# Density of states near the Fermi level, outward shift of the neighbours and defect formation energy of point defects in crystals that contain germanium

We take 10 point defects in crystals that contain germanium and compare their density of states near the Fermi level, outward shift of the neighbours and defect formation energy, calculated with PBE using GPAW 26.7.0.

<table>
<tr><th>crystal</th><th>crystal structure</th><th>defect</th><th>DOS within 0.4 eV of the Fermi level (states/eV per atom)</th><th>mean outward shift of neighbours (Å)</th><th>defect formation energy (eV)</th></tr>
<tr><td>Si2GeC</td><td>P3m1</td><td>Si-on-C antisite (site 1 of 3), cell of 36 atoms</td><td>0.2</td><td>0.308</td><td>-0.6</td></tr>
<tr><td>SiGe7</td><td>Cm</td><td>Ge-on-Si antisite, cell of 32 atoms</td><td>0.1</td><td>0.039</td><td>-0.1</td></tr>
<tr><td>SiGe</td><td>P3m1</td><td>Si-on-Ge antisite (next to 4 Ge), cell of 54 atoms</td><td>0.0</td><td>-0.040</td><td>0.0</td></tr>
<tr><td>AlGeAsSe</td><td>P4/mmm</td><td>As-on-Ge antisite, cell of 32 atoms</td><td>0.2</td><td>-0.010</td><td>0.5</td></tr>
<tr><td>Si3Ge5C4</td><td>Pm</td><td>Si-on-C antisite (site 3 of 4), cell of 24 atoms</td><td>0.1</td><td>0.239</td><td>0.8</td></tr>
<tr><td>Ge</td><td>R-3</td><td>Ge vacancy (site 1 of 2), cell of 31 atoms</td><td>0.2</td><td>-0.036</td><td>1.2</td></tr>
<tr><td>Ti2SiGe</td><td>Pmmm</td><td>Ti vacancy (site 1 of 2), cell of 31 atoms</td><td>0.7</td><td>-0.059</td><td>1.9</td></tr>
<tr><td>TaGe2</td><td>P6_222</td><td>Ta vacancy, cell of 26 atoms</td><td>0.3</td><td>-0.056</td><td>2.1</td></tr>
<tr><td>W3Si4Ge2</td><td>Fmm2</td><td>W vacancy (next to 4 Ge and 6 Si), cell of 26 atoms</td><td>0.2</td><td>-0.025</td><td>2.3</td></tr>
<tr><td>Si3Ge3SnC</td><td>R3m</td><td>Ge vacancy (site 1 of 3), cell of 31 atoms</td><td>0.2</td><td>-0.216</td><td>2.7</td></tr>
</table>

Looking at outward shift of the neighbours, the range runs from -0.216 Å for the Ge vacancy in Si3Ge3SnC up to 0.308 Å for the Si-on-C antisite in Si2GeC. Crystals with a larger outward shift of the neighbours tend to have a lower defect formation energy, though not in every case. The Si-on-C antisite in Si3Ge5C4 breaks this: its outward shift of the neighbours is larger than that of the Si-on-Ge antisite in SiGe, 0.239 Å against -0.040 Å, yet its defect formation energy is higher, 0.8 eV against 0.0 eV. The mean outward shift of the neighbours is 0.110 Å for the 3 crystals that contain carbon and -0.027 Å for all the others.

We treat the defects as neutral, with energies for atoms exchanged with the pure elements.